For 18 crystals of space group F-43m the table gives density and mean nearest-neighbour distance. The numbers were calculated with LDA, run in Quantum ESPRESSO.

| crystal | density (g/cm³) | mean nearest-neighbour distance (Å) |
|---|---|---|
| YInAu4 | 14.35 | 2.8835 |
| YInAg4 | 9.40 | 2.8622 |
| ZrHfAl4 | 6.26 | 2.7546 |
| ZrGaIr4 | 16.22 | 2.7028 |
| ZrZnIr4 | 16.29 | 2.6943 |
| TiNbRu4 | 10.26 | 2.6366 |
| HfTeS | 7.24 | 2.6233 |
| YInCu4 | 8.75 | 2.6230 |
| ZrHfCo4 | 11.10 | 2.5043 |
| ReTeS | 9.27 | 2.4747 |
| BaNaZrBiO6 | 6.60 | 2.2245 |
| CsKWF6 | 5.15 | 2.1868 |
| CsKMoF6 | 4.18 | 2.1743 |
| CsKRuF6 | 4.35 | 2.1452 |
| KNaNbSbO6 | 5.12 | 2.1224 |
| CsKCrF6 | 3.89 | 2.0658 |
| ZnGa4CdO8 | 6.54 | 1.9814 |
| SiGeO4 | 2.46 | 1.6172 |

- Looking at mean nearest-neighbour distance, the range runs from 1.6172 Å for SiGeO4 up to 2.8835 Å for YInAu4.
- As the density goes up, the mean nearest-neighbour distance mostly goes up with it.
- Compare ZrHfCo4 and ZrHfAl4. The density of ZrHfCo4 is higher (11.10 g/cm³ against 6.26 g/cm³), but its mean nearest-neighbour distance is smaller (2.5043 Å against 2.7546 Å).
- Moving down the group, the mean nearest-neighbour distance climbs step by step: YInCu4 2.6230 Å, YInAg4 2.8622 Å, YInAu4 2.8835 Å.